**Overview of the Poisson's ratio and shear modulus of crystals that contain carbon**

The table below lists the Poisson's ratio and shear modulus of 9 crystals that contain carbon, which I calculated with SevenNet-l3i5 in SevenNet 0.13.0.

| crystal | Poisson's ratio | shear modulus (GPa) |
|---|---|---|
| ZrNbC (R3m) | 0.344 | 52 |
| HfNbAlC (P-6m2) | 0.297 | 67 |
| SiCO4 (F-43m) | 0.339 | 72 |
| Ti2Cr2C3 (C2/m) | 0.295 | 87 |
| Ti3V3Si2C4 (P3m1) | 0.301 | 92 |
| Si4SnC5 (P3m1) | 0.271 | 110 |
| Si4GeC5 (I-4) | 0.235 | 126 |
| ZrNbC2 (P4/nmm) | 0.240 | 156 |
| HfNb2C3 (P-3m1) | 0.246 | 166 |

The Poisson's ratio ranges from 0.235 for Si4GeC5 to 0.344 for ZrNbC. Looking at the Poisson's ratios and shear moduli together, a higher Poisson's ratio is mostly accompanied by a lower shear modulus. For HfNb2C3 and Si4GeC5, the trend is reversed: HfNb2C3 has the higher Poisson's ratio of the two (0.246 and 0.235), but the shear modulus of HfNb2C3 (166 GPa) is higher than that of Si4GeC5 (126 GPa).